Point defects in crystals that contain aluminium and their calculated distance to the site's neighbours, change in volume per atom and density of states near the Fermi level

The table lists the distance to the site's neighbours, change in volume per atom and density of states near the Fermi level of 6 point defects in crystals that contain aluminium, all calculated with PBEsol in GPAW 26.7.0.

```
crystal   crystal structure                      defect  mean distance to neighbours (Å)  change in volume (%)  DOS within 0.4 eV of the Fermi level (states/eV per atom)
CaAl2Si2              P-3m1  As-doped, cell of 30 atoms                            2.586                  0.08                                                        0.1
Al6Cu2Pt              P-3m1                    16.7% Si                            2.475                 -2.07                                                        0.3
SrAl2           cubic Laves                      25% Ba                            3.478                  1.79                                                        0.5
AlNiCuMo               P4mm                      25% Ag                            2.726                  3.07                                                        0.6
Al2FeIr             Heusler                      25% Zn                            2.544                  0.53                                                        0.8
AlFe3                 Fm-3m                    12.5% Sn                            2.540                  1.51                                                        1.0
```

Looking at distance to the site's neighbours, the range runs from 2.475 Å for Al6Cu2Pt with 16.7% Si up to 3.478 Å for SrAl2 with 25% Ba. A larger change in volume per atom usually comes with a larger distance to the site's neighbours here, with some exceptions. AlFe3 with 12.5% Sn breaks this: its change in volume per atom is larger than that of As-doped CaAl2Si2, 1.51 % against 0.08 %, yet its distance to the site's neighbours is smaller, 2.540 Å against 2.586 Å.